**Results for crystals of space group Pmn2_1: densities of states near the Fermi level**

For 6 crystals of space group Pmn2_1, the densities of states near the Fermi level were calculated with PBEsol in SIESTA. The results follow. Prior to the calculations, each structure was relaxed using r2SCAN. Mean atomic masses are taken from the formulas, not from the calculations.

| crystal | DOS within 0.2 eV of the Fermi level (states/eV per atom) | mean atomic mass (u) |
|---|---|---|
| PdPtSi2 | 0.269 | 89.42 |
| HfNiGe2 | 0.407 | 95.61 |
| CoNiSi2 | 0.322 | 43.45 |
| TiNiSiGe | 0.322 | 51.82 |
| TiNiGe2 | 0.466 | 62.95 |
| NiPdSi2 | 0.301 | 55.32 |

The density of states near the Fermi level ranges from 0.269 states/eV per atom for PdPtSi2 to 0.466 states/eV per atom for TiNiGe2. Within this set, the mean atomic mass does not follow the density of states near the Fermi level in any recognizable way. For the 3 entries that contain germanium, the mean density of states near the Fermi level comes to 0.398 states/eV per atom. For the rest it is 0.297 states/eV per atom.